The numbers below are calculated, not measured. They give band gaps for 15 crystals that contain tellurium, from HSE06 runs in VASP 6.6.1. The structures were relaxed first, with PBE. These calculations used them as they were. The mean atomic mass is not a result of the runs. It comes from the formula. These calculations do not show whether all of these crystals can be made. Some exist only on paper.

| crystal | band gap (eV) | mean atomic mass (u) |
|---|---|---|
| BeCdTeSe (P3m1) | 2.087 | 82.00 |
| Zn2TeS (R3m) | 1.245 | 72.60 |
| Ge5Te3SeS (Cm) | 0.924 | 85.70 |
| Ge2SnTe3 (Cm) | 0.732 | 107.80 |
| Ge2Pb2Te2SeS (Pmm2) | 0.712 | 115.74 |
| Ge2SnTeS2 (P3m1) | 0.684 | 75.95 |
| Sn2Pb3Te3Se2 (I4mm) | 0.438 | 139.98 |
| Bi2Sb2Te3Se3 (Cm) | 0.405 | 128.12 |
| Al4AsPTe3 (P-6m2) | 0.000 | 66.29 |
| SnBi2Te2S2 (I-4m2) | 0.000 | 122.28 |
| MgSnTe2 (P4/mmm) | 0.000 | 99.55 |
| SbTe4 (P4/mcc) | 0.000 | 126.43 |
| GeTe (NiAs type) | 0.000 | 100.11 |
| Mg2Sn2TeSe2S (Pmmm) | 0.000 | 75.45 |
| HgTe (P6_3/mmc) | 0.000 | 164.09 |

I looked for a relation between mean atomic mass and band gap. In this table there isn't a clear one.